## Maximum gap near the Fermi level and defect formation energy for a set of hydrogen interstitials

We calculated maximum gap near the Fermi level and defect formation energy for 8 hydrogen interstitials with r2SCAN. VASP was used for all runs. The results are listed below.

```
crystal  crystal structure                            defect  max. gap near the Fermi level (eV)  defect formation energy (eV)
GeO2              P4_12_12  H interstitial, cell of 25 atoms                                 3.6                           1.8
CaH2                  Pnma  H interstitial, cell of 25 atoms                                 1.9                           2.8
AlF3                  R-3c  H interstitial, cell of 33 atoms                                 4.5                           2.8
In2O3                 R-3c  H interstitial, cell of 41 atoms                                 1.7                           1.1
ZrHfO4              I4_1/a  H interstitial, cell of 25 atoms                                 4.4                           3.1
KBr              CsCl type  H interstitial, cell of 33 atoms                                 2.5                           2.5
RbZnF3    cubic perovskite  H interstitial, cell of 36 atoms                                 4.4                           3.7
BiAsO4              P2_1/c  H interstitial, cell of 25 atoms                                 1.5                           0.9
```

The maximum gap near the Fermi level ranges from 1.5 eV for the H interstitial in BiAsO4 to 4.5 eV for the H interstitial in AlF3. Where the maximum gap near the Fermi level is larger, the defect formation energy is mostly higher too. The tendency does not hold for the H interstitial in GeO2 and the H interstitial in CaH2. Here the H interstitial in GeO2 has the larger maximum gap near the Fermi level, 3.6 eV against 1.9 eV, but a lower defect formation energy, 1.8 eV against 2.8 eV. Each defect is neutral. Its energy assumes that atoms are exchanged with the pure elements.